This entry collects density of states near the Fermi level and maximum atomic spin moment for 10 crystals that contain nitrogen. None of the values is measured: I calculated all of them in VASP with PBE.

| crystal | DOS within 0.2 eV of the Fermi level (states/eV per atom) | max. spin moment of an atom (μB) |
|---|---|---|
| Zr2HfCrN4 (P4mm) | 0.35 | 2.78 |
| HfCr2CN2 (P3m1) | 0.52 | 2.53 |
| CdCo3N (Pm-3m) | 0.89 | 1.09 |
| TiIn3N4 (Pm-3m) | 0.32 | 0.78 |
| HfNbCrN3 (I4mm) | 0.39 | 2.44 |
| CrW2N3 (P-6m2) | 0.75 | 1.68 |
| Zr2HfCrN4 (R3m) | 0.27 | 2.09 |
| ZrHfCr2N4 (P2/m) | 0.23 | 2.19 |
| Cr2MoN3 (Immm) | 0.40 | 2.48 |
| Mn3CoN (R3m) | 1.38 | 1.63 |

The density of states near the Fermi level does not follow the maximum atomic spin moment in any clear way here. Taking only the 7 crystals that contain chromium, I get a mean maximum atomic spin moment of 2.31 μB. For the rest the mean is 1.17 μB. The maximum atomic spin moment ranges from 0.78 μB for TiIn3N4 to 2.78 μB for Zr2HfCrN4 (P4mm).